The table lists 10 films that contain antimony with their band gap, surface energy and density of states near the Fermi level, calculated with r2SCAN in VASP 6.6.1.

| crystal | crystal structure | film | band gap (eV) | surface energy (J/m²) | DOS within 0.2 eV of the Fermi level (states/eV per atom) |
|---|---|---|---|---|---|
| YSb(001) | rock salt | 18.4 Å | 0.00 | 0.595 | 0.078 |
| MgCuSb(110) | half-Heusler | 4.4 Å | 0.00 | 0.795 | 0.127 |
| Sb3Te2(10-11) | R-3m | 10.9 Å | 0.00 | 0.267 | 0.277 |
| Rb2SbCl6(111) | Fm-3m | 5.8 Å | 0.00 | 0.083 | 0.394 |
| La2SbTe3(100) | P4/nmm | 11.1 Å | 0.00 | 0.754 | 0.456 |
| Cu3SbSe4(100) | I-42m | 5.6 Å | 0.00 | 0.570 | 0.460 |
| NiSb2(010) | Pnnm | 9.4 Å | 0.00 | 0.811 | 0.504 |
| TiSb2(101) | I4/mcm | 6.5 Å | 0.00 | 0.931 | 0.567 |
| Nb2SbC(11-20) | P6_3/mmc | 5.0 Å | 0.00 | 1.837 | 0.687 |
| SrHfSb2(11-20) | R-3m | 6.3 Å | 0.00 | 0.900 | 0.839 |

The surface energy and the density of states near the Fermi level tend to rise together: a higher surface energy usually means a higher density of states near the Fermi level. For YSb(001) and Rb2SbCl6(111), the surface energy is 0.595 J/m² and 0.083 J/m², and the density of states near the Fermi level is 0.078 states/eV per atom and 0.394 states/eV per atom. Here the crystal with the higher surface energy has the lower density of states near the Fermi level, against the tendency. Of all entries, Nb2SbC(11-20) has the highest surface energy (1.837 J/m²) and Rb2SbCl6(111) has the lowest (0.083 J/m²).